Using r2SCANh as implemented in the unnamed code, we computed the gap between filled and empty levels and maximum atomic spin moment of 10 point defects in crystals that contain oxygen. The table below summarizes these values. Before these calculations, the structures had been relaxed with PBEsol.

```
crystal       crystal structure                                      defect  gap between filled and empty levels (eV)  max. spin moment of an atom (μB)
ScAlBi2O6                    R3                Al vacancy, cell of 39 atoms                                       0.0                             0.057
Li2MnO3                    C2/m   O vacancy (site 2 of 2), cell of 35 atoms                                       2.8                             3.028
Na3VO4                    I-42m                  Ti-doped, cell of 32 atoms                                       0.8                             0.238
Bi2SeO2                  I4/mmm                   P-doped, cell of 25 atoms                                       0.0                             0.497
GaIn3O6                      R3            F interstitial, cell of 41 atoms                                       0.0                             0.137
Al3GaO6                      Cm                  Pb-doped, cell of 30 atoms                                       0.9                             0.162
Zr3Ti2Pb5O15                 Cm                  Ga-doped, cell of 25 atoms                                       1.7                             0.156
ScTaPb2O6                  Amm2                  Cu-doped, cell of 40 atoms                                       2.4                             0.686
Mg3Zn2O5                   R-3m  Mg vacancy (site 2 of 2), cell of 39 atoms                                       0.0                             0.241
NaLiNb2O6                    R3                   N-doped, cell of 40 atoms                                       1.9                             0.631
```

The gap between filled and empty levels and the maximum atomic spin moment largely move together, so a larger gap between filled and empty levels mostly comes with a larger maximum atomic spin moment. Compare Ga-doped Zr3Ti2Pb5O15 with P-doped Bi2SeO2. The gap between filled and empty levels is larger for Ga-doped Zr3Ti2Pb5O15 (1.7 eV against 0.0 eV), but the maximum atomic spin moment of Ga-doped Zr3Ti2Pb5O15 is smaller (0.156 μB against 0.497 μB). Among these crystals, the O vacancy in Li2MnO3 has the largest maximum atomic spin moment at 3.028 μB, while the Al vacancy in ScAlBi2O6 has the smallest at 0.057 μB.